## Computed surface energy and band gap for films that contain oxygen

For 8 films that contain oxygen, the surface energy and band gap were calculated with LDA using VASP. The results are tabulated below.

<table>
<tr><th>crystal</th><th>crystal structure</th><th>film</th><th>surface energy (J/m²)</th><th>band gap (eV)</th></tr>
<tr><td>MgSnO3(0001)</td><td>R-3</td><td>9.3 Å</td><td>1.18</td><td>3.2</td></tr>
<tr><td>SrO(110)</td><td>rock salt</td><td>3.6 Å</td><td>1.09</td><td>1.9</td></tr>
<tr><td>TaNO(001)</td><td>P2_1/c</td><td>5.1 Å</td><td>1.97</td><td>1.8</td></tr>
<tr><td>MgZnO2(110)</td><td>P4/mmm</td><td>12.6 Å</td><td>1.01</td><td>1.4</td></tr>
<tr><td>CsKO(110)</td><td>half-Heusler</td><td>4.7 Å</td><td>0.20</td><td>1.1</td></tr>
<tr><td>V2O5(010)</td><td>Pmmn</td><td>17.4 Å</td><td>0.82</td><td>0.5</td></tr>
<tr><td>YCoO3(11-20)</td><td>R-3c</td><td>7.9 Å</td><td>1.59</td><td>0.0</td></tr>
<tr><td>RbFeMo2O8(10-10)</td><td>P-3m1</td><td>4.9 Å</td><td>1.97</td><td>0.0</td></tr>
</table>

No clear relation between the surface energy and the band gap appeared in this table.